This table holds calculated values for 10 crystals that contain phosphorus. It gives their elastic constant C33 and estimated Vickers hardness. PET-OMat-S in UPET was used.

\begin{tabular}{lrrr}
\hline
crystal & structure & C33 (GPa) & estimated Vickers hardness (GPa) \\
\hline
In4SbAs2P & P-42m & 67.4 & 3.7 \\
GaIn5P6 & P3m1 & 126.3 & 4.9 \\
In3As2P & P3m1 & 101.1 & 4.2 \\
GaIn4P5 & R3m & 123.8 & 5.0 \\
B4PN3 & P3m1 & 721.8 & 15.7 \\
InP & wurtzite & 120.0 & 4.7 \\
Ga4SbP3 & P6\_3mc & 146.9 & 6.2 \\
AlGa2In2P5 & R3m & 143.6 & 5.8 \\
AlGa3InP5 & R3m & 153.2 & 6.6 \\
B6PN5 & R3 & 794.6 & 44.5 \\
\hline
\end{tabular}

The largest value of the elastic constant C33 is 794.6 GPa, for B6PN5. The smallest is 67.4 GPa, for In4SbAs2P. The estimated Vickers hardness and the elastic constant C33 tend to rise together. A higher estimated Vickers hardness mostly goes with a higher elastic constant C33.

Compare GaIn4P5 and GaIn5P6. GaIn4P5 has a higher estimated Vickers hardness, 5.0 GPa against 4.9 GPa. Yet its elastic constant C33 is lower, 123.8 GPa against 126.3 GPa. Among the crystals, 7 contain indium. On average, their elastic constant C33 is 119.3 GPa. The remaining crystals average 554.4 GPa.